Crystals that contain strontium: mean nearest-neighbour distance and elastic constant C44

For 13 crystals that contain strontium, mean nearest-neighbour distance and elastic constant C44 were calculated with rigid-ion Morse using LAMMPS 22 Jul 2025. The results are given below.

| crystal | structure | mean nearest-neighbour distance (Å) | C44 (GPa) |
|---|---|---|---|
| SrCaZr2O6 | P4/mmm | 2.239 | 65.51 |
| BaSrZrGeO6 | F-43m | 2.121 | 110.55 |
| Sr2TiSnO6 | Fm-3m | 2.138 | 105.30 |
| BaSrTi2O6 | Fm-3m | 2.146 | 128.31 |
| Sr3MgO4 | P4/mmm | 2.355 | 33.79 |
| Ba2SrZr3O9 | P4/mmm | 2.261 | 77.76 |
| BaSrZr2O6 | I-42m | 2.238 | 77.80 |
| Sr4Al6O13 | I-43m | 1.889 | 19.83 |
| SrTiFe2O6 | R3 | 1.971 | 69.37 |
| Sr2ZrSnO6 | P4/mmm | 2.214 | 79.10 |
| Sr3TiSnO7 | I4mm | 2.134 | 57.43 |
| Ba2SrZrTi2O9 | P-3m1 | 2.159 | 80.36 |
| Sr4CaO5 | I4/m | 2.477 | 30.85 |

Elastic constant C44 and mean nearest-neighbour distance show no consistent connection in these data. The elastic constant C44 ranges from 19.83 GPa for Sr4Al6O13 to 128.31 GPa for BaSrTi2O6. Of the crystals listed, 5 contain barium. Their mean elastic constant C44 is 94.96 GPa, against 57.65 GPa for the others.